**Crystals that contain chlorine compared by densities of states near the Fermi level**

We calculate the densities of states near the Fermi level of 6 crystals that contain chlorine. We use r2SCAN and run the calculations in Quantum ESPRESSO. The table below shows the results. All structures are first relaxed with PBEsol. Only then do we compute the values. The mean atomic mass is not a calculated result. It follows from the formula alone.

| crystal | mean atomic mass (u) | DOS within 0.2 eV of the Fermi level (states/eV per atom) |
|---|---|---|
| CsTiICl2 (P4/mmm) | 75.72 | 0.277 |
| Sc2PCl3 (P4/mmm) | 37.87 | 0.259 |
| Au5Br2Cl3 (Immm) | 125.10 | 0.168 |
| Y2PCl3 (P4/mmm) | 52.52 | 0.165 |
| CsCuCl3 (P6_3/mmc) | 60.56 | 1.080 |
| CsCrCl3 (P6_3/mmc) | 58.25 | 0.516 |

Y2PCl3 shows the lowest density of states near the Fermi level, 0.165 states/eV per atom. CsCuCl3 shows the highest, 1.080 states/eV per atom. In this table the mean atomic mass and the density of states near the Fermi level show no clear relation. The 3 crystals that contain caesium have a mean density of states near the Fermi level of 0.624 states/eV per atom. The others have a mean of 0.197 states/eV per atom.